This table gives calculated mean nearest-neighbour distances for 8 crystals of space group Pm-3m. The calculations used PBEsol+D3 and were run in SIESTA. Unlike the other columns, the mean atomic mass is derived from the formula rather than from the calculations.

| crystal | mean nearest-neighbour distance (Å) | mean atomic mass (u) |
|---|---|---|
| KNa3H4 | 2.5107 | 14 |
| Mg3PbF8 | 2.2344 | 36 |
| Ca3GeO | 2.5158 | 42 |
| Mg4Se3O | 2.6209 | 44 |
| Na3SI | 2.8313 | 46 |
| Rb4ClF3 | 2.9607 | 54 |
| Rb4Cl3F | 3.1861 | 58 |
| K3AuO | 2.7801 | 66 |

Values of the mean nearest-neighbour distance extend from 3.1861 Å in the case of Rb4Cl3F to 2.2344 Å in the case of Mg3PbF8. In most cases, a crystal with a larger mean nearest-neighbour distance than another also has the higher mean atomic mass of the two. Compared with K3AuO, Rb4ClF3 has a larger mean nearest-neighbour distance (2.9607 Å versus 2.7801 Å) but a lower mean atomic mass (54 u versus 66 u), contrary to the general pattern.